## Computed work function, mean nearest-neighbour distance and surface energy across films with (100) faces

The table below lists work function, mean nearest-neighbour distance and surface energy for 19 films with (100) faces, all calculated at the LDA level with GPAW.

| crystal | crystal structure | film | work function (eV) | mean nearest-neighbour distance (Å) | surface energy (J/m²) |
|---|---|---|---|---|---|
| VO2(100) | P4_2/mnm | 6.8 Å | 5.88 | 1.787 | 1.02 |
| InAu3(100) | Pmmn | 9.4 Å | 5.19 | 2.883 | 0.98 |
| Si2Ge2SnC(100) | Imm2 | 7.5 Å | 5.00 | 2.065 | 1.32 |
| TiNbO4(100) | Cmmm | 9.9 Å | 4.97 | 1.896 | 1.17 |
| MoSiGe(100) | Pmn2_1 | 5.0 Å | 4.86 | 2.485 | 2.34 |
| NiPtGe2(100) | Pmn2_1 | 5.3 Å | 4.84 | 2.346 | 1.63 |
| Nb2AsP(100) | Imm2 | 5.0 Å | 4.79 | 2.454 | 2.84 |
| ZrHfAs4(100) | Pmn2_1 | 5.5 Å | 4.76 | 2.660 | 1.58 |
| WMoSi4(100) | C2/m | 15.6 Å | 4.62 | 2.545 | 2.76 |
| TiBrCl(100) | P4/nmm | 8.8 Å | 4.52 | 2.480 | 0.30 |
| Ta2NbAl9(100) | C2/m | 20.4 Å | 4.52 | 2.663 | 1.91 |
| Al4CuRh(100) | I422 | 5.9 Å | 4.48 | 2.439 | 1.79 |
| Al4CuPt(100) | I422 | 9.1 Å | 4.30 | 2.473 | 1.57 |
| NaZn2Ga2(100) | I4/mmm | 7.9 Å | 3.95 | 2.584 | 0.82 |
| Hf2Ta3(100) | C2/m | 13.8 Å | 3.61 | 2.752 | 2.13 |
| SrSi(100) | Cmcm | 9.4 Å | 3.36 | 2.783 | 1.05 |
| Rb2PdTe2(100) | Immm | 8.0 Å | 3.12 | 2.873 | 0.66 |
| HfSi(100) | Pnma | 17.0 Å | 3.08 | 2.534 | 2.82 |
| K2NiAs2(100) | Cmcm | 12.8 Å | 2.81 | 2.645 | 0.39 |

Ranked by surface energy, Nb2AsP(100) stands at the top with 2.84 J/m² and TiBrCl(100) at the bottom with 0.30 J/m². Across these crystals, surface energy does not follow mean nearest-neighbour distance in any obvious way. Similar mean nearest-neighbour distances do not mean similar surface energies, as MoSiGe(100) and TiBrCl(100) show with 2.485 Å and 2.480 Å against 2.34 J/m² and 0.30 J/m².